# Films with (110) faces: electron affinity and surface energy relative to the bulk and H2

Listed are 6 films with (110) faces and their electron affinity and surface energy relative to the bulk and H2. The calculations used PBE and were carried out in GPAW.

| crystal | crystal structure | film | electron affinity (eV) | surface energy against bulk and H2 (J/m²) |
|---|---|---|---|---|
| C(110) | diamond | 7.5 Å, H-capped | 1.037 | -0.807 |
| Ge(110) | Ia-3 | 5.0 Å, H-capped | 3.566 | 0.352 |
| Sn(110) | diamond | 11.7 Å, H-capped | 4.430 | 0.462 |
| SiGe(110) | zinc blende | 13.9 Å, H-capped | 3.527 | 0.238 |
| GeSn(110) | zinc blende | 4.4 Å, H-capped | 3.527 | 0.397 |
| SiC(110) | zinc blende | 7.8 Å, H-capped | 3.038 | -0.090 |

There is a broad trend in the table. A larger electron affinity tends to go with a higher surface energy relative to the bulk and H2, though not in every case. Not every crystal fits. Ge(110) has the larger electron affinity (3.566 eV, against 3.527 eV for GeSn(110)) but the lower surface energy relative to the bulk and H2 (0.352 J/m², against 0.397 J/m²). Among these crystals, Sn(110) has the largest electron affinity (4.430 eV) and C(110) the smallest electron affinity (1.037 eV).